Using r2SCAN in GPAW, we calculated the band gap and formation energy of 14 crystals that contain oxygen, and the results are collected in the table below.

| crystal | structure | band gap (eV) | formation energy (eV/atom) |
|---|---|---|---|
| Al4B2O | Cm | 0.0 | −0.369 |
| CrWSbO | P4/nmm | 0.0 | −0.682 |
| BaCaCu4O4 | I-4m2 | 1.8 | −1.451 |
| SiSb2O7 | P6_3/m | 2.7 | −1.651 |
| LuAsO3 | R-3c | 0.2 | −2.093 |
| Mg2CdWO6 | Imm2 | 2.2 | −2.167 |
| MgZnO2 | Cmmm | 2.6 | −2.214 |
| ZrHfPb2O6 | Pmm2 | 2.6 | −2.727 |
| NaNbO3 | P4/mbm | 2.1 | −2.748 |
| SrTi3Pb2O9 | Amm2 | 2.4 | −2.821 |
| SrHf2SnO6 | Amm2 | 3.8 | −3.128 |
| ZrHf2GeO8 | Cm | 4.2 | −3.164 |
| ZrO2 | P3_121 | 5.1 | −3.381 |
| LuYAl2O6 | Fm-3m | 3.5 | −3.433 |

For formation energy, Al4B2O sits at the upper end of the table with −0.369 eV/atom and LuYAl2O6 at the lower end with −3.433 eV/atom. A higher formation energy tends to go with a smaller band gap in this table. The trend is not without exceptions. The formation energy of SiSb2O7 is higher than that of NaNbO3, −1.651 eV/atom compared with −2.748 eV/atom, but the band gap of SiSb2O7 is larger: 2.7 eV against 2.1 eV. If the table is split in two, the 3 crystals that contain zirconium average −3.091 eV/atom in formation energy, while the remaining ones average −2.069 eV/atom.